### Electron affinity, ionisation energy and band gap for films that contain zinc

This table holds electron affinity, ionisation energy and band gap of 19 films that contain zinc, all worked out by calculation in GPAW with LDA. Before these calculations, each structure was relaxed using PBE.

| crystal | crystal structure | film | electron affinity (eV) | ionisation energy (eV) | band gap (eV) |
|---|---|---|---|---|---|
| ZnHg2SeS2(11-20) | P3m1 | 4.2 Å | 4.35 | 5.961 | 1.6 |
| Zn3TeS2(10-10) | – | 10 Å, Te at the surface | 3.99 | 4.674 | 0.7 |
| ZnS(11-20) | wurtzite | 5.8 Å | 3.93 | 6.476 | 2.5 |
| ZnWO4(001) | P2/c | 10.0 Å | 4.97 | 8.074 | 3.1 |
| Ca2Zn2SeS3(11-20) | P3m1 | 10.4 Å | 3.17 | 5.268 | 2.1 |
| Zn2CdSe2S(010) | Cm | 8.1 Å | 4.42 | 6.062 | 1.6 |
| ZnBe3TeSe2S(010) | Cm | 7.6 Å | 4.28 | 6.284 | 2.0 |
| ZnBeO2(11-20) | P3m1 | 8.9 Å | 3.99 | 6.337 | 2.3 |
| Zn3TeSeS(010) | Cm | 4.1 Å | 3.34 | 5.993 | 2.7 |
| ZnP2(001) | P2_1/c | 11.2 Å | 5.02 | 5.349 | 0.3 |
| ZnSe(110) | zinc blende | 10.1 Å | 4.37 | 5.915 | 1.5 |
| MgZnSeS(11-20) | P3m1 | 16.1 Å | 4.21 | 6.171 | 2.0 |
| ZnO(10-10) | wurtzite | 8.5 Å | 5.25 | 6.243 | 1.0 |
| MgZnO2(10-10) | R-3m | 4.4 Å | 3.66 | 4.538 | 0.9 |
| HgZnTe2(11-20) | R3m | 11.3 Å | 4.58 | 5.304 | 0.7 |
| Na2ZnSnSb2(100) | – | 9 Å, Sn at the surface | 3.72 | 3.905 | 0.2 |
| Zn2Hg3Te4Se(010) | Cm | 6.7 Å | 4.37 | 5.331 | 1.0 |
| CdZnS2(11-20) | R3m | 6.0 Å | 4.34 | 6.235 | 1.9 |
| ZnBe3O4(010) | Amm2 | 6.8 Å | 4.33 | 4.761 | 0.4 |

- A higher ionisation energy tends to go with a larger band gap, though not in every case.
- One exception: ZnO(10-10) has a higher ionisation energy than Ca2Zn2SeS3(11-20), 6.243 eV against 5.268 eV, but a smaller band gap, 1.0 eV against 2.1 eV.
- ZnBe3TeSe2S(010) and Zn3TeSeS(010) give one more counter-example. With the higher ionisation energy of the two, 6.284 eV against 5.993 eV, ZnBe3TeSe2S(010) still has the smaller band gap: 2.0 eV against 2.7 eV.
- The ionisation energy ranges from 3.905 eV for Na2ZnSnSb2(100) to 8.074 eV for ZnWO4(001).
- For Ca2Zn2SeS3(11-20) and HgZnTe2(11-20) the ionisation energy is nearly equal, 5.268 eV against 5.304 eV, whilst the band gap is 2.1 eV against 0.7 eV.